**Crystals of three elements: calculated maximum zone-centre phonon frequency without LO shift and volume per atom**

The table below lists the maximum zone-centre phonon frequency without LO shift and volume per atom of 8 crystals of three elements, calculated with rev-vdW-DF2 in CP2K 2026.2.

```
crystal,"max. phonon at Γ, no LO shift (cm⁻¹)",volume per atom (Å³)
ZrSiN2 (P4/mmm),509.3,11.44
Al2SeS (P-6m2),475.6,23.49
Y3PbC (Pm-3m),410.1,23.55
Y3TlC (Pm-3m),298.9,23.49
Zn4Se3S (P-43m),276.6,22.57
TiSnSe4 (C2/m),259.7,24.72
AlPbTe3 (P-31m),228.3,32.76
Hg4Se3S (P-43m),225.4,29.68
```

As a general tendency, a higher maximum zone-centre phonon frequency without LO shift goes with a smaller volume per atom in this table. Against the tendency, Y3PbC shows a higher maximum zone-centre phonon frequency without LO shift than Zn4Se3S (410.1 cm⁻¹ vs. 276.6 cm⁻¹), while its volume per atom is larger (23.55 Å³ vs. 22.57 Å³).